For 14 films that contain oxygen we calculated mean nearest-neighbour distance and surface energy with SevenNet-l3i5+D3(BJ), using SevenNet 0.13.0, and collected the results in the table.

```
crystal,crystal structure,film,mean nearest-neighbour distance (Å),surface energy (J/m²)
RbAuO2(100),Cmcm,4.7 Å,2.2085,0.3
Sr3SiO(100),Pnma,3.5 Å,2.5976,0.7
KSrCO3F(11-20),P-6m2,7.8 Å,1.8338,0.6
Ga2O3(100),C2/m,17.9 Å,1.8773,0.7
AlInCu2O4(010),C2/m,4.5 Å,1.8567,1.2
HfO2(100),P4_2/nmc,8.9 Å,2.0566,1.8
Sc2O3(11-20),R3m,8.5 Å,2.0027,1.0
Mg4NiO5(100),C2/m,12.8 Å,2.0110,3.4
Sr2Ca2BiSbO(100),I4mm,4.8 Å,2.7224,0.7
CdAs2O6(11-20),P-31m,7.3 Å,1.8504,1.3
ZrO2(100),P4_2/nmc,9.0 Å,2.0806,1.7
GeSnO4(001),P2_1/c,7.7 Å,1.8708,1.6
Al2O3(0001),R-3c,10.8 Å,1.8078,2.0
YAlO3(11-20),R-3c,7.9 Å,1.9387,1.6
```

Sorting the crystals by mean nearest-neighbour distance leaves the surface energies without a clear trend. A close match in mean nearest-neighbour distance does not mean a close surface energy: KSrCO3F(11-20) (1.8338 Å, 0.6 J/m²) and Al2O3(0001) (1.8078 Å, 2.0 J/m²) show this.